This table holds ionisation energy and layer spacing for 7 sheets that contain oxygen, each obtained from LDA calculations run in SIESTA.

```
crystal,form,ionisation energy (eV),layer spacing (Å)
PbSeO3,2 layers,6.03,4.0992
Bi2S2O,2 layers,5.36,13.7231
YIO,2 layers,6.38,8.9596
LiHO,2 layers,5.14,3.9082
SnO,4 layers,4.25,4.6834
SnPb2O3,2 layers,4.01,4.8298
HfSnO3,2 layers,4.98,6.3968
```

Bi2S2O has the largest layer spacing in the table, 13.7231 Å, and LiHO the smallest, 3.9082 Å. No clear relation between ionisation energy and layer spacing appears in this table.